Crystals of space group R-3m that contain tellurium: density, lattice parameter a and density of states near the Fermi level

We calculated the density, lattice parameter a and density of states near the Fermi level of 7 crystals of space group R-3m that contain tellurium with PBE+D3(BJ) in Quantum ESPRESSO 7.5, and the table summarizes the results. No calculation was needed for the mean atomic mass, since it follows from the formula.

```
crystal   density (g/cm³)  mean atomic mass (u)  a (Å)  DOS within 0.2 eV of the Fermi level (states/eV per atom)
Al2TeSe2             4.95                 67.90   3.75                                                      0.184
In3Te4               6.75                122.12   4.28                                                      0.239
In2Te3               6.82                122.49   4.28                                                      0.275
Al2Te2Se             5.25                 77.63   3.85                                                      0.281
Ga2TeSe2             6.11                 85.00   3.78                                                      0.293
Ga2Te3               6.75                104.45   4.07                                                      0.345
Ga2Te2Se             6.52                 94.72   3.97                                                      0.366
```

Looking at the density column, the largest value is 6.82 g/cm³ for In2Te3 and the smallest is 4.95 g/cm³ for Al2TeSe2. The density and the mean atomic mass tend to go together in this table: a higher density usually comes with a higher mean atomic mass. Density here is computed as the mean atomic mass in u divided by the volume per atom in Å³, and then multiplied by 1.6605 to express it in g/cm³. If we separate out the 4 crystals that contain selenium, their mean density comes to 5.71 g/cm³, against 6.77 g/cm³ for the rest.